**Crystals of two elements and their elastic constant C44, volume per atom, elastic constant C12 and density**

I ran 9 crystals of two elements through Quantum ESPRESSO at the PBEsol level. The table gives their elastic constant C44, volume per atom, elastic constant C12 and density.

| crystal | structure | C44 (GPa) | volume per atom (Å³) | C12 (GPa) | density (g/cm³) |
|---|---|---|---|---|---|
| AgMo3 | P4/mmm | 102.6 | 15.705 | 189.1 | 10.460 |
| Ga4C3 | R-3m | 90.3 | 12.248 | 109.4 | 6.100 |
| Ti3Hg | Pm-3n | 67.3 | 16.770 | 69.2 | 8.520 |
| Al2Co | CdI2 type | 58.6 | 13.273 | 97.3 | 4.708 |
| GeSe | R3m | 44.7 | 21.880 | 25.0 | 5.753 |
| Ca2Pb | antifluorite | 18.3 | 35.485 | 14.9 | 4.482 |
| PdSi2 | I4/mcm | 17.1 | 14.684 | 91.6 | 6.129 |
| Na2O | Pn-3m | 14.1 | 20.970 | 32.2 | 1.636 |
| LiI | wurtzite | 4.3 | 31.784 | 13.4 | 3.496 |

Elastic constant C44 and elastic constant C12 tend to go together. Where the elastic constant C44 is higher, the elastic constant C12 is usually higher too. Compare GeSe with PdSi2. GeSe has a higher elastic constant C44 (44.7 GPa against 17.1 GPa). Its elastic constant C12, though, is lower: 25.0 GPa against 91.6 GPa. Of all these crystals, AgMo3 has the highest elastic constant C44 and LiI the lowest. The values are 102.6 GPa and 4.3 GPa.